The table gives substitution energy and distance to the site's neighbours for 12 vanadium-doped crystals, calculated with PET-OMat-S+D3(BJ) in UPET 0.3.1.

| crystal | crystal structure | defect | substitution energy (eV) | mean distance to neighbours (Å) |
|---|---|---|---|---|
| SiSe2 | Ibam | V-doped, cell of 36 atoms | 0.209 | 2.35 |
| ZrHf3Se3S5 | Cm | V-doped, cell of 24 atoms | 2.857 | 2.47 |
| TiPtSn | half-Heusler | V-doped, cell of 24 atoms | 1.591 | 2.65 |
| GaN | zinc blende | V-doped, cell of 32 atoms | 0.634 | 1.95 |
| HfSeS | P3m1 | V-doped, cell of 27 atoms | 2.692 | 2.49 |
| Mo4Te3SeS4 | Cm | V-doped, cell of 24 atoms | -0.261 | 2.41 |
| WTeSe | P6_3mc | V-doped, −1.5% biaxial strain in the (0001) plane, cell of 24 atoms | -0.732 | 2.58 |
| WMoSe2S2 | P-6m2 | V-doped, cell of 24 atoms | -0.475 | 2.48 |
| MoTeS | Cm | V-doped, cell of 27 atoms | -0.162 | 2.61 |
| WMoS4 | P-3m1 | V-doped, cell of 48 atoms | -0.061 | 2.35 |
| MoS2 | R3m | V-doped, cell of 36 atoms | -0.136 | 2.34 |
| TiSn2S6 | P-3m1 | V-doped, cell of 36 atoms | 1.849 | 2.42 |

Substitution energy ranges from -0.732 eV for V-doped WTeSe to 2.857 eV for V-doped ZrHf3Se3S5. No clear link between substitution energy and distance to the site's neighbours appears here. For the 5 crystals that contain molybdenum, the substitution energy averages -0.219 eV. The remaining crystals average 1.300 eV. Energies are given for neutral defects, with the pure elements as the source and sink of atoms.